**Calculated density, lattice parameter b and lattice parameter a of crystals of space group Ccce**

The table lists the density, lattice parameter b and lattice parameter a of 6 crystals of space group Ccce. All values were calculated with PBEsol in Quantum ESPRESSO.

```
crystal  density (g/cm³)    b (Å)   a (Å)
AuPb4              12.06  12.0810  6.8995
PdPb4              11.59  12.1760  6.7048
PtSn4               9.51  11.4106  6.4230
AuSn4               8.96  11.7713  6.4878
CuSn4               7.68  11.8076  6.2855
PtSi4               6.78   9.8064  5.5384
```

Crystals with a higher density mostly have a larger lattice parameter a as well. This is a trend, not a strict rule. The trend does not hold for PtSn4 and AuSn4. PtSn4 has a density of 9.51 g/cm³ and AuSn4 one of 8.96 g/cm³. Still, the lattice parameter a of PtSn4 is smaller: 6.4230 Å against 6.4878 Å. Of all the crystals, AuPb4 has the largest lattice parameter a (6.8995 Å). PtSi4 has the smallest lattice parameter a (5.5384 Å).